We calculated estimated Vickers hardness and mean nearest-neighbour distance for 10 elemental crystals with LDA, running CP2K. The values follow.

<table>
<tr><th>crystal</th><th>structure</th><th>estimated Vickers hardness (GPa)</th><th>mean nearest-neighbour distance (Å)</th></tr>
<tr><td>Sn</td><td>diamond</td><td>4.2</td><td>2.777</td></tr>
<tr><td>Sn</td><td>P6_3/mmc</td><td>4.2</td><td>2.772</td></tr>
<tr><td>Ge</td><td>diamond</td><td>8.3</td><td>2.421</td></tr>
<tr><td>Ge</td><td>P6_3/mmc</td><td>8.1</td><td>2.416</td></tr>
<tr><td>Si</td><td>R-3</td><td>10.2</td><td>2.341</td></tr>
<tr><td>Si</td><td>diamond</td><td>9.9</td><td>2.334</td></tr>
<tr><td>Si</td><td>Ia-3</td><td>10.2</td><td>2.320</td></tr>
<tr><td>Si</td><td>Cmcm</td><td>7.5</td><td>2.320</td></tr>
<tr><td>Si</td><td>C2/m</td><td>8.5</td><td>2.317</td></tr>
<tr><td>C</td><td>diamond</td><td>83.1</td><td>1.530</td></tr>
</table>

Where the mean nearest-neighbour distance is larger, the estimated Vickers hardness is mostly lower. The tendency fails for Si (R-3) and Si (Cmcm): mean nearest-neighbour distance 2.341 Å against 2.320 Å, estimated Vickers hardness 10.2 GPa against 7.5 GPa. The crystal with the larger mean nearest-neighbour distance, Si (R-3), has the higher estimated Vickers hardness. The largest mean nearest-neighbour distance is that of Sn (diamond), at 2.777 Å, and the smallest is that of C, at 1.530 Å.